## Crystals of space group Cm, calculated bulk modulus, mean nearest-neighbour distance and shear modulus

Listed: bulk modulus, mean nearest-neighbour distance and shear modulus of 11 crystals of space group Cm. All values were calculated with PBE in the unnamed code.

```
crystal	bulk modulus (GPa)	mean nearest-neighbour distance (Å)	shear modulus (GPa)
Cd6Te3Se2S	40.0	2.6941	13.96
MnZnS2	62.2	2.3491	23.83
Al2Ga3InN6	168.4	1.9412	95.41
AlGaIn2AsP3	65.4	2.4521	36.68
AlWMo2N4	126.5	1.9399	58.91
AlInP2	70.6	2.4286	38.40
ScAlGa4N6	166.6	1.9565	84.28
AlGa3SbAs2P	60.4	2.4715	38.50
Ca2Mg4AsN3	76.7	2.2692	44.11
In4Br3Cl	10.6	2.9990	5.52
AlGa2InSb4	43.2	2.7088	25.35
```

Mean nearest-neighbour distance: maximum for In4Br3Cl (2.9990 Å), minimum for AlWMo2N4 (1.9399 Å). Where the bulk modulus is higher, the mean nearest-neighbour distance is mostly smaller. Al2Ga3InN6 and AlWMo2N4 run against this. Al2Ga3InN6 has the higher bulk modulus (168.4 GPa against 126.5 GPa), but its mean nearest-neighbour distance, 1.9412 Å, is larger than the 1.9399 Å of AlWMo2N4.